For 11 crystals that contain gold, the formation energy, volume per atom and density were calculated with TPSS, using VASP, and are summarised in the table.

| crystal | structure | formation energy (eV/atom) | volume per atom (Å³) | density (g/cm³) |
|---|---|---|---|---|
| AuPt | R-3m | 0.02 | 16.303 | 19.97 |
| AuW3 | Fm-3m | 0.56 | 16.380 | 18.97 |
| Au3W | Fm-3m | 0.54 | 16.978 | 18.94 |
| VAu3 | Cu3Au type | 0.10 | 17.046 | 15.63 |
| Au3Sn | Fm-3m | −0.06 | 19.143 | 15.39 |
| LiGaAuPt | F-43m | −0.43 | 15.283 | 12.73 |
| ThAl2Au2 | P4/nmm | −0.70 | 20.126 | 11.22 |
| BaAu2 | P6/mmm | −0.65 | 27.909 | 10.54 |
| TiAlAu | P6_3/mmc | −0.49 | 16.199 | 9.29 |
| InAuTeSe | P3m1 | −0.12 | 31.490 | 6.83 |
| CsAuSe | Cmcm | −0.73 | 39.071 | 5.79 |

A higher density mostly goes with a higher formation energy. One departure from this is found for ThAl2Au2 compared with InAuTeSe. The density is higher for ThAl2Au2 (11.22 g/cm³ against 6.83 g/cm³), but the formation energy is lower (−0.70 eV/atom against −0.12 eV/atom).